This table collects calculated gap between filled and empty levels and distance to the site's neighbours for 12 point defects in crystals that contain caesium. The calculations used PBEsol and were carried out in VASP 6.6.1.

| crystal | crystal structure | defect | gap between filled and empty levels (eV) | mean distance to neighbours (Å) |
|---|---|---|---|---|
| CsCSN | Pnma | Ga-doped, cell of 32 atoms | 0.401 | 1.7875 |
| CsSbO3 | cubic perovskite | W-doped, cell of 40 atoms | 0.000 | 1.9605 |
| CsAlO2 | Fd-3m | Sn-doped, cell of 32 atoms | 0.000 | 2.0007 |
| Cs2PbO3 | Cmc2_1 | Sn-doped, cell of 36 atoms | 1.620 | 2.0659 |
| CsAgO | I4/mmm | 8.33% Pb | 0.173 | 2.2001 |
| Cs2MnCl4 | I4/mmm | Fe-doped, cell of 28 atoms | 0.219 | 2.4699 |
| CsRbSiAs2 | Ima2 | Se-doped, cell of 30 atoms | 0.000 | 2.5121 |
| Cs2NaAlCl6 | Fm-3m | Ag-doped, cell of 40 atoms | 3.284 | 2.7229 |
| Cs2Mg2I3Br3 | P-6m2 | Cu-doped, cell of 30 atoms | 0.335 | 2.7264 |
| Cs2SnI6 | Fm-3m | Ga-doped, cell of 36 atoms | 0.000 | 2.7774 |
| CsHgSb | P6_3/mmc | Te-doped, cell of 24 atoms | 0.000 | 2.9693 |
| Cs2LiYCl6 | Fm-3m | Rb-doped, cell of 40 atoms | 4.850 | 3.6346 |

A close match in distance to the site's neighbours (2.7229 Å for Ag-doped Cs2NaAlCl6, 2.7264 Å for Cu-doped Cs2Mg2I3Br3) does not carry over to gap between filled and empty levels, which is 3.284 eV for Ag-doped Cs2NaAlCl6 and 0.335 eV for Cu-doped Cs2Mg2I3Br3. Sorting by distance to the site's neighbours does not produce any recognizable order in the gap between filled and empty levels. Averaged over the 3 crystals that contain chlorine, the gap between filled and empty levels is 2.784 eV. For the rest of the table the mean is 0.281 eV.